## Crystals that contain aluminium compared by formation energy and mean nearest-neighbour distance

Here we compare formation energy and mean nearest-neighbour distance for 8 crystals that contain aluminium. The values come from calculations with PBEsol, run in the unnamed plane-wave code.

| crystal | structure | formation energy (eV/atom) | mean nearest-neighbour distance (Å) |
|---|---|---|---|
| AlGa2Cd3Bi3Te3 | Cc | −0.1405 | 2.724 |
| AlGa3SbAs2P | Cm | −0.2862 | 2.426 |
| TiAlAgRu | I-4m2 | −0.2878 | 2.640 |
| AlWO4 | Cmmm | −2.5163 | 1.898 |
| AlGa2Ag3O6 | C2/m | −1.5337 | 1.976 |
| Y2AlGaN4 | R3m | −1.1071 | 2.233 |
| TaNbAl6 | Cmmm | −0.3778 | 2.704 |
| Al2SnO4 | Ama2 | −2.4985 | 1.812 |

Of all the crystals here, AlGa2Cd3Bi3Te3 has the largest mean nearest-neighbour distance. Its value is 2.724 Å. The smallest mean nearest-neighbour distance is that of Al2SnO4, 1.812 Å. There is a tendency here. Crystals with a larger mean nearest-neighbour distance mostly show a higher formation energy too. Take TaNbAl6 and AlGa3SbAs2P. TaNbAl6 has the larger mean nearest-neighbour distance, 2.704 Å against 2.426 Å. But its formation energy is lower, −0.3778 eV/atom against −0.2862 eV/atom.